Calculated surface energy and ionisation energy for films with (100) faces

Below are surface energy and ionisation energy for 10 films with (100) faces. The values come from r2SCAN calculations run in GPAW 26.7.0.

| crystal | crystal structure | film | surface energy (J/m²) | ionisation energy (eV) |
|---|---|---|---|---|
| TiSi(100) | Pnma | 6.5 Å | 2.422 | 2.95 |
| Na3BiO4(100) | I-42m | 5.2 Å | 0.738 | 6.06 |
| LiC(100) | Immm | 10.9 Å | 0.562 | 6.25 |
| In5Sb3P2(100) | Imm2 | 6.6 Å | 0.540 | 5.04 |
| SrHBr(100) | P4/nmm | 8.4 Å | 0.488 | 5.65 |
| SnPb2Te2Se(100) | Imm2 | 6.7 Å | 0.478 | 4.33 |
| MgCd2S3(100) | Pmn2_1 | 4.1 Å | 0.457 | 6.47 |
| YClO(100) | P4/nmm | 3.9 Å | 0.449 | 7.51 |
| Pb4Te3S(100) | C2/m | 14.5 Å | 0.371 | 5.36 |
| GaTlTe2(100) | I4/mcm | 4.2 Å | 0.228 | 5.43 |

Across these crystals, surface energy does not follow ionisation energy in any clear way.